Crystals of space group R3: volume per atom, minimum optical phonon frequency and maximum zone-centre phonon frequency without LO shift

The table lists the volume per atom, minimum optical phonon frequency and maximum zone-centre phonon frequency without LO shift of 10 crystals of space group R3, calculated with SevenNet-0 in SevenNet.

```
crystal,volume per atom (Å³),min. optical phonon at Γ (cm⁻¹),"max. phonon at Γ, no LO shift (cm⁻¹)"
Ni3TeO6,10.74,143.83,605.9
Co3IrSi4,11.67,118.76,400.1
Ni4Si3Ge,11.81,93.53,344.0
Na2V3MnO8,11.95,87.65,646.7
Li2Ta3NbAg2O12,11.99,63.23,890.4
NaNb2HO6,12.35,-1548.58,1375.0
Ti2CdSnO6,13.01,82.89,634.1
Ba3Mg2HgB3O9F3,14.70,14.53,1265.7
Cd2Ge2Br3N3,19.00,-25.19,646.4
CsNaPb2F6,20.75,44.55,349.7
```

A higher minimum optical phonon frequency is, for the most part, accompanied by a smaller volume per atom. The tendency does not hold for CsNaPb2F6 and NaNb2HO6. Although CsNaPb2F6 has a higher minimum optical phonon frequency (44.55 cm⁻¹, against -1548.58 cm⁻¹ for NaNb2HO6), its volume per atom of 20.75 Å³ is larger than the 12.35 Å³ of NaNb2HO6. In terms of volume per atom, CsNaPb2F6 (20.75 Å³) and Ni3TeO6 (10.74 Å³) mark the two ends of the range. Of the crystals listed, 6 contain oxygen. Their mean volume per atom is 12.46 Å³, while that of the others is 15.81 Å³. The phonon frequencies are tabulated with imaginary values shown as negative numbers. Any negative entry therefore signals that the structure, as given, is not stable.